**Calculated band gap, density and mean nearest-neighbour distance for crystals of space group P1**

For 10 crystals of space group P1, the band gap, density and mean nearest-neighbour distance were calculated with PBEsol using GPAW 26.7.0, and the results are collected in the table below.

| crystal | band gap (eV) | density (g/cm³) | mean nearest-neighbour distance (Å) |
|---|---|---|---|
| Si2GeSnO8 | 3.18 | 3.407 | 1.6942 |
| TiSi2GeN4O2 | 2.64 | 3.229 | 1.7111 |
| Al3In2BN6 | 2.29 | 5.147 | 1.8079 |
| Si4GeC3 | 0.00 | 3.444 | 1.8451 |
| Si6Ge3Sn2C | 0.00 | 4.274 | 2.2246 |
| Cu3SbS4 | 0.00 | 4.983 | 2.2833 |
| Li2AlInSeS3 | 2.63 | 3.136 | 2.3472 |
| GaInAu2S6 | 1.11 | 5.814 | 2.3736 |
| SiGe10Pb | 0.00 | 6.272 | 2.4989 |
| GaIn3Te3Se | 0.00 | 6.793 | 2.9124 |

Crystals with a larger mean nearest-neighbour distance tend, on the whole, to have a higher density as well. Li2AlInSeS3 and Al3In2BN6 illustrate an exception: the mean nearest-neighbour distance of Li2AlInSeS3 (2.3472 Å) is larger than that of Al3In2BN6 (1.8079 Å), but the density of Li2AlInSeS3 (3.136 g/cm³) is lower than that of Al3In2BN6 (5.147 g/cm³).

At 2.9124 Å, the mean nearest-neighbour distance of GaIn3Te3Se exceeds that of every other entry, and at 1.6942 Å, the mean nearest-neighbour distance of Si2GeSnO8 is below all the rest. The densities of Li2AlInSeS3 and GaInAu2S6, at 3.136 g/cm³ and 5.814 g/cm³, are well apart, even though their mean nearest-neighbour distances are nearly equal at 2.3472 Å and 2.3736 Å.